**Calculated minimum optical phonon frequency, maximum zone-centre phonon frequency without LO shift and mean nearest-neighbour distance for crystals that contain tantalum**

This file holds minimum optical phonon frequency, maximum zone-centre phonon frequency without LO shift and mean nearest-neighbour distance for 9 crystals that contain tantalum. The values come from PBEsol calculations run in the unnamed plane-wave code. Note on mean atomic mass: it is derived from the formula alone.

| crystal | structure | min. optical phonon at Γ (cm⁻¹) | max. phonon at Γ, no LO shift (cm⁻¹) | mean atomic mass (u) | mean nearest-neighbour distance (Å) |
|---|---|---|---|---|---|
| Sc2TaN3O | Immm | -348 | 825.3 | 47.0 | 1.94 |
| LuTaO4 | P2_1 | 113 | 787.7 | 70.0 | 2.03 |
| TaV2N3 | P-6m2 | 179 | 662.3 | 54.1 | 2.09 |
| TaMoN2 | Imm2 | 200 | 585.8 | 76.2 | 2.17 |
| Ta2GaC | R3m | 111 | 678.1 | 110.9 | 2.32 |
| TaVSe5 | Cmmm | -111 | 331.7 | 89.5 | 2.35 |
| TiTaCo6 | P-6m2 | 124 | 308.2 | 72.8 | 2.44 |
| TaVSi | P4/nmm | 113 | 410.0 | 86.7 | 2.48 |
| TaWMoAs3 | R3 | 119 | 277.6 | 114.3 | 2.55 |

In most cases, the mean nearest-neighbour distance is smaller where the maximum zone-centre phonon frequency without LO shift is higher. This is a tendency, not a rule. The trend does not hold for Ta2GaC and TaV2N3. Maximum zone-centre phonon frequency without LO shift: 678.1 cm⁻¹ for Ta2GaC, 662.3 cm⁻¹ for TaV2N3. Mean nearest-neighbour distance: 2.32 Å for Ta2GaC, 2.09 Å for TaV2N3. So Ta2GaC has the higher maximum zone-centre phonon frequency without LO shift, but its mean nearest-neighbour distance is larger. The largest mean nearest-neighbour distance belongs to TaWMoAs3 (2.55 Å). The smallest mean nearest-neighbour distance belongs to Sc2TaN3O (1.94 Å).

In the phonon table, imaginary frequencies have a minus sign. Any structure with such a frequency is not stable in this form.